# Table of outward shift of the neighbours and maximum gap near the Fermi level for point defects in crystals that contain oxygen

Each of the 9 point defects in crystals that contain oxygen in the table was calculated with r2SCAN in VASP, and the rows give the resulting outward shift of the neighbours and maximum gap near the Fermi level.

<table>
<tr><th>crystal</th><th>crystal structure</th><th>defect</th><th>mean outward shift of neighbours (Å)</th><th>max. gap near the Fermi level (eV)</th></tr>
<tr><td>TeO2</td><td>P4_12_12</td><td>Te vacancy, cell of 23 atoms</td><td>0.369</td><td>1.861</td></tr>
<tr><td>Y2TeO2</td><td>I4/mmm</td><td>Te vacancy, cell of 24 atoms</td><td>-0.038</td><td>2.045</td></tr>
<tr><td>Ta3NbO10</td><td>P1</td><td>O vacancy (site 8 of 10), cell of 27 atoms</td><td>0.006</td><td>2.225</td></tr>
<tr><td>K2TaNbO6</td><td>Fm-3m</td><td>K vacancy, cell of 39 atoms</td><td>0.020</td><td>2.486</td></tr>
<tr><td>Si3SnO8</td><td>Cmmm</td><td>O vacancy (next to 3 Si), cell of 23 atoms</td><td>0.000</td><td>2.801</td></tr>
<tr><td>ZrHfO4</td><td>P-4m2</td><td>Zr vacancy, cell of 47 atoms</td><td>0.026</td><td>3.240</td></tr>
<tr><td>SnSiO4</td><td>Pc</td><td>O vacancy (site 3 of 4), cell of 23 atoms</td><td>-0.134</td><td>3.668</td></tr>
<tr><td>Al2O3</td><td>R3m</td><td>O vacancy (site 1 of 3), cell of 34 atoms</td><td>-0.120</td><td>3.947</td></tr>
<tr><td>SiGeO4</td><td>C222_1</td><td>Si-on-Ge antisite, cell of 24 atoms</td><td>-0.122</td><td>5.332</td></tr>
</table>

The largest outward shift of the neighbours in this set belongs to the Te vacancy in TeO2 (0.369 Å) and the smallest to the O vacancy in SnSiO4 (-0.134 Å). Crystals with a larger outward shift of the neighbours tend to have a smaller maximum gap near the Fermi level. The Zr vacancy in ZrHfO4 and the Te vacancy in Y2TeO2 go against this tendency: the Zr vacancy in ZrHfO4 has the larger outward shift of the neighbours (0.026 Å against -0.038 Å), yet its maximum gap near the Fermi level is larger, 3.240 eV against 2.045 eV.